Crystals of space group R3m: calculated lattice parameter a and density of states near the Fermi level

The table lists 16 crystals of space group R3m with their lattice parameter a and density of states near the Fermi level, calculated with LDA in the unnamed plane-wave code.

| crystal | a (Å) | DOS within 0.2 eV of the Fermi level (states/eV per atom) |
|---|---|---|
| ZrTaSiN | 3.236 | 0.41 |
| Nb2Si3Sn2C3 | 3.124 | 0.57 |
| ZrVSiN | 3.075 | 0.63 |
| GaAgSeO | 3.286 | 0.24 |
| Ti2Sn2Pb3C3 | 3.459 | 0.73 |
| SiSn2C | 3.836 | 0.22 |
| In2SiS | 4.256 | 0.19 |
| In2GeS | 4.301 | 0.21 |
| AlGaBiAs | 4.206 | 0.09 |
| Hf3Ge2Sn2C3 | 3.473 | 0.30 |
| SiPb2C | 3.553 | 0.32 |
| ScCuAsCl | 3.749 | 0.87 |
| Al2InBSb4 | 4.217 | 0.07 |
| Ga2BiAs | 4.189 | 0.11 |
| ZrRuSiN | 3.463 | 0.80 |
| SiGe2C | 3.529 | 0.14 |

Of all entries, ScCuAsCl has the highest density of states near the Fermi level (0.87 states/eV per atom) and Al2InBSb4 has the lowest (0.07 states/eV per atom). Crystals with a higher density of states near the Fermi level mostly have a smaller lattice parameter a. For ScCuAsCl and GaAgSeO, the density of states near the Fermi level is 0.87 states/eV per atom and 0.24 states/eV per atom, and the lattice parameter a is 3.749 Å and 3.286 Å. Here the crystal with the higher density of states near the Fermi level has the larger lattice parameter a, against the tendency. SiSn2C and SiGe2C also do not follow the rule. Judged by density of states near the Fermi level, SiSn2C ranks above SiGe2C (0.22 states/eV per atom against 0.14 states/eV per atom), whereas its lattice parameter a is larger than that of SiGe2C, at 3.836 Å compared with 3.529 Å. One element descends its group in the series SiGe2C 0.14 states/eV per atom, SiSn2C 0.22 states/eV per atom, SiPb2C 0.32 states/eV per atom, and the density of states near the Fermi level becomes larger at each step. Of the crystals listed, 3 contain zirconium. Their mean density of states near the Fermi level is 0.61 states/eV per atom, compared with 0.31 states/eV per atom for the others.